The table lists the elastic constant C11 and volume per atom of 16 crystals of four elements, calculated with PET-OMat-S in UPET 0.3.1.

<table>
<tr><th>crystal</th><th>C11 (GPa)</th><th>volume per atom (Å³)</th></tr>
<tr><td>Y3ZnTlAs4 (P-43m)</td><td>52</td><td>32.99</td></tr>
<tr><td>CdHg6Te4Se3 (R3m)</td><td>58</td><td>34.21</td></tr>
<tr><td>FePb2TeSe2 (P3m1)</td><td>65</td><td>26.94</td></tr>
<tr><td>ScAlIn2As4 (P3m1)</td><td>82</td><td>27.88</td></tr>
<tr><td>Sr2CdMoS6 (I4/m)</td><td>86</td><td>22.87</td></tr>
<tr><td>Ga2CdSiAs4 (I-42m)</td><td>90</td><td>24.36</td></tr>
<tr><td>NiCuAgBi (F-43m)</td><td>92</td><td>17.23</td></tr>
<tr><td>Li12WMoN8 (P-4m2)</td><td>183</td><td>9.96</td></tr>
<tr><td>Si2GeSnC2 (P3m1)</td><td>185</td><td>15.77</td></tr>
<tr><td>Ni2Ru2SiGe (P4mm)</td><td>194</td><td>12.86</td></tr>
<tr><td>MnFe2CoNi8 (P4mm)</td><td>239</td><td>11.09</td></tr>
<tr><td>La2TiNiO6 (P4/mmm)</td><td>329</td><td>12.19</td></tr>
<tr><td>TiMoCS (P-6m2)</td><td>330</td><td>12.58</td></tr>
<tr><td>MnFeCo6Si8 (R3)</td><td>367</td><td>10.97</td></tr>
<tr><td>HfTiVN3 (P3m1)</td><td>390</td><td>10.12</td></tr>
<tr><td>Ta2Nb2CN2 (I-4m2)</td><td>614</td><td>12.26</td></tr>
</table>

Elastic constant C11 ranges from 52 GPa for Y3ZnTlAs4 to 614 GPa for Ta2Nb2CN2. Crystals with a larger volume per atom mostly have a lower elastic constant C11. The tendency fails for TiMoCS and Li12WMoN8. Although TiMoCS has the larger volume per atom (12.58 Å³ against 9.96 Å³), its elastic constant C11 is higher (330 GPa against 183 GPa).